### Point defects in crystals that contain molybdenum: calculated change in volume per atom and density of states near the Fermi level

For 9 point defects in crystals that contain molybdenum, the change in volume per atom and density of states near the Fermi level were calculated with r2SCAN, using the unnamed plane-wave code, and are summarised in the table.

| crystal | crystal structure | defect | change in volume (%) | DOS within 0.4 eV of the Fermi level (states/eV per atom) |
|---|---|---|---|---|
| TiAlMo2C2 | P6_3/mmc | 25% V | -1.524 | 0.428 |
| MoP | WC type | W-doped, cell of 36 atoms | 0.016 | 0.392 |
| VMoN2 | P-6m2 | Ta-doped, cell of 36 atoms | 1.446 | 0.451 |
| MoN | P6_3/mmc | Ce-doped, cell of 32 atoms | 3.081 | 0.388 |
| Mo | bcc | Rh-doped, cell of 32 atoms | -0.372 | 0.673 |
| WMo | CsCl type | 25% Pb | 5.061 | 0.822 |
| WMoSi2Ge2 | Amm2 | Zr-doped, cell of 36 atoms | 1.713 | 0.225 |
| Mo3B2 | P4/mbm | Nb-doped, cell of 30 atoms | 0.627 | 0.487 |
| MoB2 | R-3m | V-doped, cell of 24 atoms | -1.060 | 0.303 |

For WMo with 25% Pb, a density of states near the Fermi level of 0.822 states/eV per atom is obtained, the highest in the table. The lowest, 0.225 states/eV per atom, is obtained for Zr-doped WMoSi2Ge2. For the crystals listed, the density of states near the Fermi level shows no clear dependence on the change in volume per atom.